For 15 crystals of space group I4/mmm that contain oxygen I ran PBE calculations in CP2K to get the volume per atom and density. The values are in the table. Mean atomic masses follow from the formulas alone.

```
crystal,volume per atom (Å³),density (g/cm³),mean atomic mass (u)
Zr2TiO6,10.6,5.7,36.26
Li2Ta2PbO7,12.2,7.9,57.91
Ta2PbAs2O9,12.7,8.0,61.64
Sc2SO2,14.3,3.6,30.79
Ag4WO4,14.7,8.5,75.48
Sc2SeO2,15.0,4.4,40.18
V2O5,15.6,2.8,25.98
Hf2N2O,17.1,7.8,80.20
Zr2N2O,18.1,4.1,45.29
Sr2IrS2O2,18.2,6.0,66.23
Ta2O5,18.8,5.6,63.13
Nb2O5,19.2,3.3,37.97
Na2NiO2,19.5,2.3,27.33
Y4Sb2O,24.6,5.9,87.88
CsAgO,29.0,4.9,85.59
```

I get the lowest density for Na2NiO2 (2.3 g/cm³) and the highest density for Ag4WO4 (8.5 g/cm³). The mean atomic mass and the density tend to rise together in this table, although a few rows break the pattern. I note CsAgO as an exception. Against Li2Ta2PbO7, it has the higher mean atomic mass (85.59 u against 57.91 u), while its density is lower (4.9 g/cm³ against 7.9 g/cm³). The lower density of CsAgO comes from the space its atoms take. The volume per atom is 29.0 Å³ for CsAgO and 12.2 Å³ for Li2Ta2PbO7, which more than offsets the heavier atoms of CsAgO. Taking only the 3 crystals that contain tantalum, I get a mean density of 7.2 g/cm³. The others give 4.9 g/cm³. I followed one element down its group: V2O5 2.8 g/cm³, Nb2O5 3.3 g/cm³, Ta2O5 5.6 g/cm³. The density rises at every step.

Keep in mind that PBE volumes are usually somewhat larger than measured, so the densities are somewhat too low.